**Band gap on the k-point mesh and maximum atomic spin moment for crystals that contain nickel**

This page gathers band gap on the k-point mesh and maximum atomic spin moment for 8 crystals that contain nickel. None of these numbers are measured. They come from r2SCAN calculations run in VASP. The crystal structures had been relaxed with PBE+U before these calculations. Zero stands for any gap under 0.1 eV. The mean atomic mass in the table is not a calculated result. It follows directly from the formula.

```
crystal      structure  mean atomic mass (u)  gap on the k-point mesh (eV)  max. spin moment of an atom (μB)
YNiSn2O7          Cmme                  45.2                          0.84                               1.0
Zn2Ni11O13        Immm                  37.9                          1.70                               1.6
VNiP2O8         P2_1/m                  25.0                          0.69                               1.7
NaSrNiO3          Cmce                  36.2                          1.45                               1.8
Li2V3NiO10          Pm                  24.1                          0.53                               1.9
Sr5Cr4NiO14       C2/m                  38.7                          0.00                               2.7
Fe3NiO6             Pc                  32.2                          0.23                               4.0
Fe9Ni3O16         Pmm2                  33.4                          0.00                               4.1
```

Crystals with a larger band gap on the k-point mesh tend to have a smaller maximum atomic spin moment, though not in every case. An example that breaks the pattern: Zn2Ni11O13 (band gap on the k-point mesh 1.70 eV, maximum atomic spin moment 1.6 μB) and YNiSn2O7 (band gap on the k-point mesh 0.84 eV, maximum atomic spin moment 1.0 μB). Although the band gap on the k-point mesh of Zn2Ni11O13 is larger, its maximum atomic spin moment is larger.